Substitution energy and distance to the site's neighbours of antimony-doped crystals that contain selenium from calculation

Listed below are 13 antimony-doped crystals that contain selenium with their substitution energy and distance to the site's neighbours, all calculated with rev-vdW-DF2 in VASP 6.6.1.

| crystal | crystal structure | defect | substitution energy (eV) | mean distance to neighbours (Å) |
|---|---|---|---|---|
| Hf2Se3S | Pm | Sb-doped, cell of 24 atoms | 2.6 | 2.9028 |
| TaWTeSe3 | P3m1 | Sb-doped, cell of 24 atoms | 3.1 | 2.8791 |
| ZrTiSeS3 | P3m1 | Sb-doped, cell of 24 atoms | 4.8 | 2.6006 |
| GaIn2SeS3 | P3m1 | Sb-doped, cell of 28 atoms | 1.0 | 2.7774 |
| Mo4Se7S | Pm | Sb-doped, cell of 24 atoms | 1.9 | 2.7829 |
| BiSe | P-3m1 | Sb-doped, cell of 36 atoms | 0.0 | 2.9656 |
| VMoTe3Se | P3m1 | Sb-doped, cell of 24 atoms | 1.1 | 2.7608 |
| TaMoSeS3 | P3m1 | Sb-doped, cell of 24 atoms | 2.5 | 2.9389 |
| WMo3Te5Se3 | P3m1 | Sb-doped, cell of 36 atoms | 1.5 | 2.7464 |
| W2Te3Se | P3m1 | Sb-doped, cell of 24 atoms | 1.1 | 2.7863 |
| CrPtSe4 | P-3m1 | Sb-doped, cell of 24 atoms | 0.9 | 2.7583 |
| Pt3Se4S2 | P3m1 | Sb-doped, cell of 36 atoms | 0.2 | 2.6591 |
| Mo4Te3SeS4 | P3m1 | Sb-doped, cell of 36 atoms | 0.7 | 2.7709 |

In this set, knowing the substitution energy of a crystal says little about its distance to the site's neighbours. Values of distance to the site's neighbours range from 2.6006 Å for Sb-doped ZrTiSeS3 up to 2.9656 Å for Sb-doped BiSe. Each defect is neutral, and its energy assumes atoms exchanged with the pure elements.